Below are mean nearest-neighbour distance, surface energy and density of states near the Fermi level of 11 films with (10-10) faces. All values were calculated with PBE using CP2K.

| crystal | crystal structure | film | mean nearest-neighbour distance (Å) | surface energy (J/m²) | DOS within 0.2 eV of the Fermi level (states/eV per atom) |
|---|---|---|---|---|---|
| WN(10-10) | NiAs type | 9.8 Å | 2.150 | 1.10 | 0.30 |
| HfN(10-10) | NiAs type | 13.6 Å | 2.230 | 2.12 | 0.34 |
| TaN(10-10) | P-62m | 12.1 Å | 2.082 | 2.76 | 0.35 |
| MoC(10-10) | NiAs type | 10.0 Å | 2.149 | 2.20 | 0.41 |
| Al(10-10) | hcp | 12.3 Å | 2.812 | 0.81 | 0.43 |
| NbN(10-10) | NiAs type | 12.8 Å | 2.186 | 2.28 | 0.43 |
| AlNi(10-10) | R-3m | 6.3 Å | 2.435 | 1.44 | 0.65 |
| CoAuAs2(10-10) | P-3m1 | 10.0 Å | 2.433 | 0.54 | 0.66 |
| Ti(10-10) | hcp | 7.6 Å | 2.813 | 2.02 | 1.77 |
| Sc(10-10) | hcp | 14.4 Å | 3.166 | 1.21 | 1.99 |
| ZrTi2(10-10) | P6/mmm | 4.0 Å | 2.698 | 1.98 | 2.62 |

ZrTi2(10-10) has the highest density of states near the Fermi level in the table, 2.62 states/eV per atom, and WN(10-10) the lowest, 0.30 states/eV per atom. The mean nearest-neighbour distance and the density of states near the Fermi level tend to increase together across the table. Al(10-10) and CoAuAs2(10-10) go against this: Al(10-10) has the larger mean nearest-neighbour distance (2.812 Å against 2.433 Å), yet its density of states near the Fermi level is lower, 0.43 states/eV per atom against 0.66 states/eV per atom. 4 entries contain nitrogen. Their density of states near the Fermi level averages 0.35 states/eV per atom, compared with 1.22 states/eV per atom for the others.